For 10 films that contain nitrogen, the minimum direct gap and ionisation energy were calculated with HSE06 using VASP, and the results are collected in the table below. Before these calculations, all structures were relaxed using PBEsol.

```json
[
  {"crystal": "ScN(001)", "crystal structure": "rock salt", "film": "18.0 Å", "minimum direct gap (eV)": 0.9, "ionisation energy (eV)": 3.985},
  {"crystal": "Sc2GaN3(001)", "crystal structure": "I4/mmm", "film": "19.7 Å", "minimum direct gap (eV)": 1.4, "ionisation energy (eV)": 4.122},
  {"crystal": "InN(110)", "crystal structure": "zinc blende", "film": "5.3 Å", "minimum direct gap (eV)": 1.5, "ionisation energy (eV)": 5.804},
  {"crystal": "Sc2AlGaN4(110)", "crystal structure": "P4/mmm", "film": "10.8 Å", "minimum direct gap (eV)": 1.5, "ionisation energy (eV)": 4.391},
  {"crystal": "YAl4N5(100)", "crystal structure": "C2/m", "film": "17.4 Å", "minimum direct gap (eV)": 1.6, "ionisation energy (eV)": 5.812},
  {"crystal": "B2PN(11-20)", "crystal structure": "R3m", "film": "5.8 Å", "minimum direct gap (eV)": 2.0, "ionisation energy (eV)": 5.881},
  {"crystal": "Al2In2PN3(010)", "crystal structure": "Cm", "film": "7.0 Å", "minimum direct gap (eV)": 2.1, "ionisation energy (eV)": 6.032},
  {"crystal": "Zn7Al7P5S7N2(11-20)", "crystal structure": "–", "film": "13 Å, N at the surface", "minimum direct gap (eV)": 2.8, "ionisation energy (eV)": 5.925},
  {"crystal": "AlBN2(010)", "crystal structure": "Pmc2_1", "film": "15.0 Å", "minimum direct gap (eV)": 3.2, "ionisation energy (eV)": 6.000},
  {"crystal": "Al2PN(11-20)", "crystal structure": "R3m", "film": "3.4 Å", "minimum direct gap (eV)": 3.8, "ionisation energy (eV)": 6.472}
]
```

If the crystals are compared in pairs, the one with the higher ionisation energy usually also has the larger minimum direct gap. The trend does not hold everywhere. Compare Al2In2PN3(010) and Zn7Al7P5S7N2(11-20), with an ionisation energy of 6.032 eV and 5.925 eV respectively. Although Al2In2PN3(010) has the higher ionisation energy, its minimum direct gap of 2.1 eV is smaller than the 2.8 eV found for Zn7Al7P5S7N2(11-20). The 3 crystals that contain scandium have a mean ionisation energy of 4.166 eV, compared with 5.989 eV for the others.